# Calculated outward shift of the neighbours, defect formation energy and maximum shift of a host atom for point defects in crystals that contain silicon

Below are the outward shift of the neighbours, defect formation energy and maximum shift of a host atom of 12 point defects in crystals that contain silicon. None of these numbers are measured. They come from MACE-MPA-0+D3(BJ) calculations done in MACE 0.3.16.

```
crystal    crystal structure                                                              defect  mean outward shift of neighbours (Å)  defect formation energy (eV)  max. shift of a host atom (Å)
Co4Si3Ge                  R3                                        Ge vacancy, cell of 31 atoms                                −0.054                         1.723                           0.13
SiO2                      C2                           O vacancy (site 3 of 5), cell of 23 atoms                                −0.223                         6.158                           0.49
ZrHfSi2O8                 Pm                          Si vacancy (site 2 of 2), cell of 23 atoms                                 0.195                        12.941                           0.69
Cs2SiAs2                Ibam                                        Cs vacancy, cell of 29 atoms                                −0.061                         1.433                           0.27
Sr4SiIBr3              P-43m                                        Sr vacancy, cell of 35 atoms                                 0.852                         0.867                           2.33
ThSiO4              I4_1/amd                                        Th vacancy, cell of 35 atoms                                 0.093                        18.959                           0.11
Si3GeO8                 C2/m                           O vacancy (site 1 of 3), cell of 35 atoms                                −0.119                         6.102                           0.64
Mg2SiGeN4                 Pc                           N vacancy (site 3 of 4), cell of 31 atoms                                −0.080                         3.535                           0.27
Si3Ge3N8                 P-6                                        Si vacancy, cell of 41 atoms                                 0.045                        11.457                           0.22
SiC                      R3m  C vacancy, +2% biaxial strain in the (111) plane, cell of 53 atoms                                −0.052                         3.310                           0.13
Si2GeO6                   C2                           O vacancy (site 2 of 3), cell of 35 atoms                                −0.272                         5.994                           0.58
SiSnC2                  P3m1                   Sn-on-Si antisite (site 1 of 2), cell of 32 atoms                                 0.173                         1.532                           0.18
```

Comparing the outward shift of the neighbours with the defect formation energy across the table, no obvious trend shows up. The largest outward shift of the neighbours in the table belongs to the Sr vacancy in Sr4SiIBr3 (0.852 Å), and the smallest to the O vacancy in Si2GeO6 (−0.272 Å).

Atoms are exchanged with the pure elements in these defect energies, and all defects are neutral.